**Notes on band gap, effective hole mass and effective electron mass of crystals that contain arsenic**

For 6 crystals that contain arsenic I calculated the band gap, effective hole mass and effective electron mass with r2SCAN, using GPAW. The results are in the table. The geometries come from an earlier relaxation with PBE. The mean atomic mass in the table is not a calculated result. It follows from the formula.

```
crystal      structure  band gap (eV)  mean atomic mass (u)  hole mass (mₑ)  electron mass (mₑ)
Al4As3P           P3m1          2.019                  45.5             0.3                0.36
Al8AsP7           Pmm2          1.802                  31.7             0.4                0.32
Al3As2P           P3m1          1.765                  43.6             0.3                0.33
Al3SbAs2          P3m1          1.069                  58.8             0.2                0.12
RuAsP           Pmn2_1          0.604                  69.0             0.3                0.74
Ga3In3As4P2       C222          0.390                  76.3             0.1                0.03
```

As a rule in this table, a higher mean atomic mass goes together with a smaller band gap. An exception is Al4As3P: its mean atomic mass is higher than that of Al8AsP7 (45.5 u against 31.7 u), yet its band gap is larger (2.019 eV against 1.802 eV). I get the largest band gap for Al4As3P, at 2.019 eV, and the smallest band gap for Ga3In3As4P2, at 0.390 eV.